## Table of point defects in crystals that contain titanium with computed distance to the site's neighbours and change in volume per atom

For 15 point defects in crystals that contain titanium, we calculated distance to the site's neighbours and change in volume per atom with PET-OMat-S as implemented in UPET 0.3.1, and the results are collected below.

| crystal | crystal structure | defect | mean distance to neighbours (Å) | change in volume (%) |
|---|---|---|---|---|
| ZrHfTi2O8 | Pm | P-doped, cell of 24 atoms | 2.5171 | -6.800 |
| TiNb2Mo2N5 | P3m1 | 16.7% V | 2.1442 | -0.960 |
| TiFe2 | P6_3/mmc | 8.33% Mn | 2.7824 | -0.787 |
| Ti2Si3C5 | R3m | 11.1% P | 1.8457 | -0.749 |
| TiO2 | Pbcn | V-doped, cell of 24 atoms | 1.9820 | -0.065 |
| Ti2CN | Imm2 | 25% O | 2.2191 | 0.259 |
| TiTa2Co9 | P4/mmm | 11.1% Ni | 2.5441 | 0.304 |
| BaSrTi2O6 | R3m | 8.33% N | 1.9982 | 0.393 |
| ZrTi4N5 | Immm | 10% O | 2.2756 | 0.478 |
| Ti6C5N | P-3m1 | 4.17% Hf | 2.2254 | 1.037 |
| HfTiN2 | Pmmn | Zr-doped, cell of 32 atoms | 2.2374 | 1.519 |
| PbTiO3 | P4mm | N-doped, cell of 30 atoms | 1.9714 | 1.963 |
| HfTiSi4 | Amm2 | 25% Ga | 2.6964 | 2.192 |
| TiMo3C2N2 | P-3m1 | S-doped, cell of 32 atoms | 2.3097 | 2.345 |
| Ti5C2N3 | I4/mmm | 20% Hf | 2.2082 | 5.184 |

Sorting the table by change in volume per atom does not bring the distance to the site's neighbours into any clear order. For the change in volume per atom, the extremes are Ti5C2N3 with 20% Hf (5.184 %) and P-doped ZrHfTi2O8 (-6.800 %).